**Formation energy and maximum zone-centre phonon frequency without LO shift of crystals of space group P4/mmm**

Using SIESTA with WC, formation energy and maximum zone-centre phonon frequency without LO shift were calculated for 13 crystals of space group P4/mmm. The table gives the results.

\begin{tabular}{lrr}
\hline
crystal & formation energy (eV/atom) & max. phonon at Γ, no LO shift (cm⁻¹) \\
\hline
Al2CoCu & -0.397 & 364 \\
Ca2ZrSnO6 & -2.814 & 830 \\
Ba2ZrPbO6 & -2.669 & 734 \\
ZnNi & -0.276 & 266 \\
SrCaPCl & -1.734 & 253 \\
YScN2 & -2.139 & 528 \\
CsPbBr2Cl & -1.583 & 155 \\
TaNbC2 & -0.702 & 623 \\
TiVCN & -1.325 & 653 \\
SrCaPI & -1.364 & 210 \\
NaAgO & -0.783 & 591 \\
ZrTiSn2O6 & -2.432 & 761 \\
Cd3BN3 & 0.014 & 1668 \\
\hline
\end{tabular}

Here the formation energy gives no useful hint about the maximum zone-centre phonon frequency without LO shift.